The table lists bulk modulus, Young's modulus and density for 16 crystals that contain selenium, calculated with PBEsol in VASP.

```
crystal	bulk modulus (GPa)	Young's modulus (GPa)	density (g/cm³)
Na2Zn2SiSe (P4mm)	39.1	37.6	3.85
ScBSe3 (R-3c)	64.4	74.3	4.45
Mg2Cd2Te2SeS (Pmm2)	45.2	38.0	4.53
MgCd3Se2S2 (Cm)	55.5	44.4	4.68
Sn4TeSeS6 (R3m)	38.6	57.5	4.89
AlAgSe2 (R-3m)	61.7	41.4	5.33
Zn4Se3O (P-43m)	77.5	77.3	5.52
TaCu3SeS3 (R3m)	43.8	67.1	5.53
Mg2Hg2Se3S (Fmm2)	51.2	40.6	5.62
Fe2SeS3 (Pm)	161.7	299.4	5.77
Cd4Te3Se (Amm2)	43.7	38.8	5.79
Ga2Se3 (R-3c)	73.6	52.7	5.88
Ag6AsPSe8 (Pm)	44.9	29.7	6.05
MgPbSe2 (P4/mmm)	56.9	82.2	6.47
TlCuSe2 (P-4m2)	56.3	50.4	7.01
Pt4Se3S (Pm-3m)	158.3	95.1	12.70
```

Young's modulus ranges from 29.7 GPa for Ag6AsPSe8 to 299.4 GPa for Fe2SeS3. Bulk modulus and Young's modulus tend to rise together: where bulk modulus is higher, Young's modulus is usually higher. Compare Mg2Cd2Te2SeS and Sn4TeSeS6: bulk modulus is 45.2 GPa and 38.6 GPa, Young's modulus is 38.0 GPa and 57.5 GPa. So Mg2Cd2Te2SeS has the higher bulk modulus but the lower Young's modulus.